Below are 13 crystals of space group Pm-3m with their formation energy and Poisson's ratio, each calculated with PBEsol using VASP.

```
crystal   formation energy (eV/atom)  Poisson's ratio
CsNa3F4                      −2.4662            0.286
Sr4TeSe3                     −1.9547            0.238
Ca3SbCl3                     −1.8972            0.237
CsNa3Cl4                     −1.7217            0.288
La4AsP3                      −1.5506            0.253
MgSn3S4                      −0.6416            0.279
Ti3AlC                       −0.6413            0.227
Ca3GeP                       −0.5786            0.248
BaB6                         −0.4405            0.158
Cu3AgBr4                     −0.1990            0.399
Cs3RbH4                      −0.1891            0.208
Sc3AlPb                       0.0667            0.244
GaCu3N                        0.2488            0.391
```

The Poisson's ratio is highest for Cu3AgBr4, with 0.399, and lowest for BaB6, with 0.158. Knowing the formation energy of a crystal here tells you little about its Poisson's ratio.